For 13 point defects in crystals that contain selenium we have calculated the gap between filled and empty levels, maximum shift of a host atom and defect formation energy with PBEsol, and the runs were done in the unnamed plane-wave code. The results are tabulated below.

```
crystal       crystal structure                                                              defect  gap between filled and empty levels (eV)  max. shift of a host atom (Å)  defect formation energy (eV)
Cd2TeSe                      Cm                          Te vacancy (site 1 of 3), cell of 23 atoms                                       0.8                            0.9                         2.381
SnPb6Se6S                   R3m                          Pb vacancy (site 4 of 6), cell of 41 atoms                                       0.0                            0.1                         1.767
Zn5CdTeSe5                   Cm                                   Se interstitial, cell of 37 atoms                                       0.9                            1.1                         1.734
NaLiAl2Se4               C222_1                                        Na vacancy, cell of 31 atoms                                       0.0                            0.5                         3.018
Cd6Se5S                      R3                          Se vacancy (site 2 of 3), cell of 23 atoms                                       1.1                            0.8                         2.749
MgSn2Pb2Se5                Imm2                   Se-on-Pb antisite (site 2 of 2), cell of 30 atoms                                       0.0                            0.3                         1.955
MgPbTeSe                    R3m                                   Mg interstitial, cell of 29 atoms                                       0.0                            0.5                         1.363
ZnCd5Se3S3                 P3m1                                   Li interstitial, cell of 49 atoms                                       0.0                            0.1                        -0.371
ZnSe                        R3m                          Se vacancy (site 4 of 4), cell of 31 atoms                                       1.5                            0.8                         3.527
Ga2Se3                   I4_1md                          Se vacancy (3-fold site), cell of 39 atoms                                       1.4                            1.2                         1.034
Mg2SnPbSe4                 Pmm2                          Se vacancy (site 1 of 4), cell of 31 atoms                                       0.3                            0.5                         2.787
Cd2SeS                    P-4m2                                        Se vacancy, cell of 31 atoms                                       1.5                            0.5                         2.792
ZrPtSn2Se4S4                  –  Sn-on-Se antisite (next to 1 Pt and 2 Sn), sheet, cell of 36 atoms                                       0.6                            0.6                         0.903
```

Maximum shift of a host atom and gap between filled and empty levels broadly go together here: a larger maximum shift of a host atom usually comes with a larger gap between filled and empty levels. It does not hold for the Te vacancy in Cd2TeSe against the Se vacancy in Cd2SeS: maximum shift of a host atom 0.9 Å against 0.5 Å, but gap between filled and empty levels 0.8 eV against 1.5 eV, so the gap between filled and empty levels of the Te vacancy in Cd2TeSe is smaller.